This table contains lattice parameter a, density of states near the Fermi level, maximum zone-centre phonon frequency without LO shift and Fermi velocity of 14 crystals of the CsCl type. The values come from r2SCAN calculations run in GPAW 26.7.0.

| crystal | a (Å) | DOS within 0.2 eV of the Fermi level (states/eV per atom) | max. phonon at Γ, no LO shift (cm⁻¹) | mean Fermi velocity (×10⁵ m/s) |
|---|---|---|---|---|
| SrMg | 4.20 | 0.88 | 171.74 | 5.3 |
| YCd | 3.73 | 0.86 | 127.98 | 4.2 |
| GaRu | 3.00 | 0.83 | 219.05 | 5.1 |
| NbMo | 3.22 | 0.57 | 253.92 | 8.6 |
| NiSn | 3.16 | 0.52 | 126.56 | 6.2 |
| VCo | 2.90 | 0.50 | 233.08 | 3.1 |
| InPb | 3.86 | 0.49 | 69.98 | 13.4 |
| WMo | 3.16 | 0.47 | 184.04 | 6.5 |
| MgIn | 3.57 | 0.38 | 179.28 | 14.5 |
| GaAg | 3.26 | 0.35 | 114.32 | 12.1 |
| LiPd | 2.97 | 0.29 | 383.87 | 8.5 |
| MgCu | 3.13 | 0.28 | 245.13 | 12.1 |
| AlRh | 2.99 | 0.25 | 286.45 | 6.0 |
| LiAu | 3.11 | 0.22 | 329.64 | 11.8 |

- A higher maximum zone-centre phonon frequency without LO shift mostly goes with a smaller lattice parameter a in this table.
- LiAu and VCo do not follow this tendency. LiAu has the higher maximum zone-centre phonon frequency without LO shift (329.64 cm⁻¹ against 233.08 cm⁻¹), but its lattice parameter a is larger (3.11 Å against 2.90 Å).
- Of all entries, SrMg shows the largest lattice parameter a (4.20 Å) and VCo the smallest (2.90 Å).